This table gives calculated values of the maximum atomic spin moment and gap between filled and empty levels for 6 antimony vacancies in crystals that contain oxygen, with every calculation done in VASP 6.6.1 at the PBE level.

```json
[
  {"crystal": "SrSb2O6", "crystal structure": "P-31m", "defect": "Sb vacancy, cell of 26 atoms", "max. spin moment of an atom (μB)": 0.58, "gap between filled and empty levels (eV)": 0.4},
  {"crystal": "BaSrSb4O12", "crystal structure": "P2/m", "defect": "Sb vacancy (site 2 of 2), cell of 35 atoms", "max. spin moment of an atom (μB)": 0.66, "gap between filled and empty levels (eV)": 0.3},
  {"crystal": "NaSbO3", "crystal structure": "Fd-3m", "defect": "Sb vacancy, cell of 39 atoms", "max. spin moment of an atom (μB)": 0.60, "gap between filled and empty levels (eV)": 0.2},
  {"crystal": "KNaSb2O6", "crystal structure": "R3", "defect": "Sb vacancy (site 1 of 2), cell of 29 atoms", "max. spin moment of an atom (μB)": 0.73, "gap between filled and empty levels (eV)": 0.2},
  {"crystal": "InNi2SbO6", "crystal structure": "R3", "defect": "Sb vacancy, cell of 39 atoms", "max. spin moment of an atom (μB)": 1.50, "gap between filled and empty levels (eV)": 0.1},
  {"crystal": "Ti2Pb4Sb2O13", "crystal structure": "Imm2", "defect": "Sb vacancy, cell of 41 atoms", "max. spin moment of an atom (μB)": 0.21, "gap between filled and empty levels (eV)": 0.0}
]
```

At 0.4 eV, the gap between filled and empty levels of the Sb vacancy in SrSb2O6 is the largest in the table, whereas the Sb vacancy in Ti2Pb4Sb2O13 has the smallest gap between filled and empty levels, with 0.0 eV. Knowing the gap between filled and empty levels of a crystal in this table does not give a clear indication of its maximum atomic spin moment.